The maximum shift of a host atom and defect formation energy below were calculated for 12 nitrogen interstitials with PET-OMat-S, using UPET.

| crystal | crystal structure | defect | max. shift of a host atom (Å) | defect formation energy (eV) |
|---|---|---|---|---|
| Al5CuWMo | Cmmm | N interstitial, +1.5% biaxial strain in the (110) plane, cell of 33 atoms | 0.22 | 0.35 |
| Al2GaN3 | P-3m1 | N interstitial, cell of 25 atoms | 0.58 | 4.26 |
| TiN | I4/mmm | N interstitial, −1% biaxial strain in the (001) plane, cell of 33 atoms | 0.64 | 4.79 |
| AlN | wurtzite | N interstitial, cell of 37 atoms | 0.64 | 7.54 |
| Zr2HfN3 | P2/m | N interstitial, cell of 25 atoms | 0.29 | 2.93 |
| Zr2Al | I4/mcm | N interstitial, cell of 25 atoms | 0.13 | -2.95 |
| CoSi2 | fluorite | N interstitial, cell of 25 atoms | 0.32 | 1.78 |
| HfNbCN | P-6m2 | N interstitial, cell of 33 atoms | 0.66 | 2.73 |
| HfCo2 | cubic Laves | N interstitial, cell of 25 atoms | 0.48 | -0.03 |
| ZrSi2 | Fddd | N interstitial, cell of 37 atoms | 0.27 | 0.32 |
| Co4Si3Ge | R3 | N interstitial, cell of 33 atoms | 0.29 | 2.34 |
| In2Co3S2 | R-3m | N interstitial, cell of 29 atoms | 0.55 | 1.43 |

By and large, the crystals with the larger maximum shift of a host atom are also those with the higher defect formation energy. Compare the N interstitial in In2Co3S2 with the N interstitial in Zr2HfN3. With 0.55 Å, the N interstitial in In2Co3S2 has the larger maximum shift of a host atom (against 0.29 Å), yet its defect formation energy of 1.43 eV is lower than the 2.93 eV of the N interstitial in Zr2HfN3.

The maximum shift of a host atom is largest for the N interstitial in HfNbCN, at 0.66 Å, and smallest for the N interstitial in Zr2Al, at 0.13 Å. Averaged over the 3 crystals that contain zirconium, the maximum shift of a host atom is 0.23 Å. Over the remaining crystals it is 0.49 Å.

Neutral defects only. The energies assume atoms are exchanged with the pure elements.